Calculated volume per atom and band gap of crystals that contain oxygen

Below are 9 crystals that contain oxygen with their volume per atom and band gap. The values come from WC calculations run in ABINIT 10.8.3. The mean atomic mass is given for reference. It is derived from the formula, not computed.

```json
[
  {"crystal": "GeO2 (Fd-3m)", "mean atomic mass (u)": 34.9, "volume per atom (Å³)": 20.89, "band gap (eV)": 2.83},
  {"crystal": "SnO2 (P3_221)", "mean atomic mass (u)": 50.2, "volume per atom (Å³)": 16.88, "band gap (eV)": 1.81},
  {"crystal": "SnO2 (P3_121)", "mean atomic mass (u)": 50.2, "volume per atom (Å³)": 16.79, "band gap (eV)": 1.79},
  {"crystal": "NaO (P4_2/mnm)", "mean atomic mass (u)": 19.5, "volume per atom (Å³)": 15.46, "band gap (eV)": 2.25},
  {"crystal": "WO3 (ReO3 type)", "mean atomic mass (u)": 58.0, "volume per atom (Å³)": 13.82, "band gap (eV)": 0.55},
  {"crystal": "BaTiO3 (R3m)", "mean atomic mass (u)": 46.6, "volume per atom (Å³)": 12.82, "band gap (eV)": 2.28},
  {"crystal": "KTaO3 (cubic perovskite)", "mean atomic mass (u)": 53.6, "volume per atom (Å³)": 12.70, "band gap (eV)": 2.10},
  {"crystal": "Ca2MgO3 (P-3m1)", "mean atomic mass (u)": 25.4, "volume per atom (Å³)": 12.12, "band gap (eV)": 3.97},
  {"crystal": "MgZn2O3 (P-3m1)", "mean atomic mass (u)": 33.8, "volume per atom (Å³)": 9.58, "band gap (eV)": 1.95}
]
```

As a rule here, the band gap is smaller in crystals whose mean atomic mass is higher. GeO2 and NaO go against this. Although GeO2 has the higher mean atomic mass of the two (34.9 u and 19.5 u), its band gap of 2.83 eV is larger than the 2.25 eV of NaO.